## Data brief: density and lattice parameter a of crystals of space group R3m that contain arsenic

For 10 crystals of space group R3m that contain arsenic, the density and lattice parameter a were calculated with PBE+D3(BJ) using CP2K. The results are tabulated below. The mean atomic mass column followed directly from each formula and was not calculated.

| crystal | density (g/cm³) | mean atomic mass (u) | a (Å) |
|---|---|---|---|
| Al2AsP | 3.084 | 40 | 3.9327 |
| AlGa6As4N3 | 5.222 | 56 | 3.6838 |
| Al4SbAs3 | 3.863 | 57 | 4.1009 |
| Ga2AsP | 4.705 | 61 | 3.9406 |
| Al2GaIn2As5 | 4.809 | 73 | 4.1400 |
| AlGaSbAs | 4.690 | 73 | 4.1869 |
| RbLaAsCl | 4.155 | 84 | 4.4574 |
| In2AsP | 5.103 | 84 | 4.2567 |
| Ga2SbAs | 5.349 | 84 | 4.1934 |
| In5Sb2As2P | 5.390 | 100 | 4.4276 |

Crystals with a larger lattice parameter a mostly had a higher mean atomic mass as well. Al2AsP and AlGa6As4N3 went against this tendency. Al2AsP had the larger lattice parameter a (3.9327 Å against 3.6838 Å), yet its mean atomic mass (40 u) was lower than that of AlGa6As4N3 (56 u). The lattice parameter a was largest for RbLaAsCl, with 4.4574 Å, and smallest for AlGa6As4N3, with 3.6838 Å. The series Al2AsP 3.9327 Å, Ga2AsP 3.9406 Å, In2AsP 4.2567 Å differed in one element only, taken down a group, and the lattice parameter a grew at each step.